## Point defects in crystals that contain nitrogen: gap between filled and empty levels and maximum atomic spin moment

Here we collect the gap between filled and empty levels and maximum atomic spin moment of 13 point defects in crystals that contain nitrogen. The values come from calculations with SCAN, run in VASP. The crystal structures had been relaxed with PBEsol before these calculations.

```
crystal      crystal structure                                               defect  gap between filled and empty levels (eV)  max. spin moment of an atom (μB)
Si3N4                   P6_3/m                            C-doped, cell of 28 atoms                                      1.19                              0.39
BN                           –                    Ge-doped, sheet, cell of 32 atoms                                      0.97                              0.36
TaNbAl2N4O2                 P1                           Si-doped, cell of 30 atoms                                      1.07                              0.19
Si3Ge3N8                    Cc                           Ga-doped, cell of 28 atoms                                      0.00                              0.23
ScAl2GaN4                   Pm  N vacancy (next to 3 Al and 1 Ga), cell of 31 atoms                                      0.36                              0.10
Al2GaN3                     Cm                           Pb-doped, cell of 36 atoms                                      0.14                              0.19
Al2PN                      R3m                          P vacancy, cell of 27 atoms                                      0.33                              0.13
Ge3Sn3N8                    Pm           Ge vacancy (site 2 of 3), cell of 27 atoms                                      0.00                              0.79
Si2GeN4                     Pm            N vacancy (site 1 of 8), cell of 27 atoms                                      0.00                              0.16
Ga3AlN4                   Amm2                         Al vacancy, cell of 31 atoms                                      0.05                              0.53
InN                zinc blende                         In vacancy, cell of 31 atoms                                      0.00                              0.50
Ge3N4                    Fd-3m           Ge vacancy (6-fold site), cell of 27 atoms                                      0.00                              0.48
AlB2N3                   I-4m2                           Cd-doped, cell of 30 atoms                                      0.00                              0.12
```

In this set, the maximum atomic spin moment does not follow the gap between filled and empty levels in any clear way. Of all crystals here, the Ge vacancy in Ge3Sn3N8 has the largest maximum atomic spin moment, with 0.79 μB. At the other end is the N vacancy in ScAl2GaN4, with 0.10 μB. The mean maximum atomic spin moment is 0.21 μB for the 6 crystals that contain aluminium. It is 0.42 μB for the remaining ones.